# Calculated Fermi velocity, density of states near the Fermi level and volume per atom of crystals of space group P3m1 that contain nitrogen

The table lists 10 crystals of space group P3m1 that contain nitrogen. For each, it gives the Fermi velocity, density of states near the Fermi level and volume per atom. The values were calculated with PBE in VASP.

\begin{tabular}{lrrr}
\hline
crystal & mean Fermi velocity (×10⁵ m/s) & DOS within 0.2 eV of the Fermi level (states/eV per atom) & volume per atom (Å³) \\
\hline
ZrPbAsN & 6.18 & 0.45 & 23.10 \\
ZnGeAsN & 4.15 & 0.54 & 17.32 \\
TiZnSbN & 2.39 & 0.56 & 17.76 \\
NbCrN2 & 3.34 & 0.53 & 11.97 \\
EuSnPN & 1.56 & 0.90 & 23.28 \\
NbAlN2 & 3.06 & 0.44 & 12.13 \\
TaVN & 4.55 & 0.49 & 12.18 \\
TiTaCN & 2.52 & 0.76 & 10.95 \\
NbVN & 4.42 & 0.50 & 12.25 \\
TaCrN2 & 3.65 & 0.47 & 11.82 \\
\hline
\end{tabular}

Knowing the volume per atom did not help to predict the density of states near the Fermi level here. The two were not clearly related.